The values of distance to the site's neighbours, change in volume per atom and gap between filled and empty levels in the table come from r2SCAN calculations in the unnamed code on 10 point defects in crystals that contain tantalum.

```
crystal	crystal structure	defect	mean distance to neighbours (Å)	change in volume (%)	gap between filled and empty levels (eV)
Ba5Ta4O15	P-3m1	Cs-doped, cell of 24 atoms	2.92	1.02	0.0
ScTaO4	P2/c	Pb-doped, cell of 24 atoms	2.29	3.62	0.0
Ta2NbN3	R32	Zr-doped, cell of 24 atoms	2.28	1.07	0.0
Sr2TaAlO6	Fm-3m	S-doped, cell of 40 atoms	2.25	3.88	3.6
Li2TaNbO6	R3	Zr-doped, cell of 40 atoms	2.09	1.32	0.0
Ta3NbN4O4	Cm	Mo-doped, cell of 48 atoms	2.03	-0.20	0.7
K3TaO8	I-42m	Ti-doped, cell of 48 atoms	1.99	-0.47	0.1
Ta2O5	Cmmm	8.33% Mo	1.97	-0.06	0.8
TaNbO5	Amm2	W-doped, +2.4% biaxial strain in the (001) plane, cell of 28 atoms	1.95	-0.22	0.0
LiTaO3	R3c	V-doped, cell of 70 atoms	1.92	-0.64	3.1
```

Of all entries, S-doped Sr2TaAlO6 has the largest change in volume per atom, at 3.88 %, and V-doped LiTaO3 has the smallest, at -0.64 %. Crystals with a larger change in volume per atom mostly have a larger distance to the site's neighbours as well. An exception is S-doped Sr2TaAlO6, whose change in volume per atom of 3.88 % is larger than that of Cs-doped Ba5Ta4O15 (1.02 %), while its distance to the site's neighbours, 2.25 Å, is smaller than that of Cs-doped Ba5Ta4O15, 2.92 Å.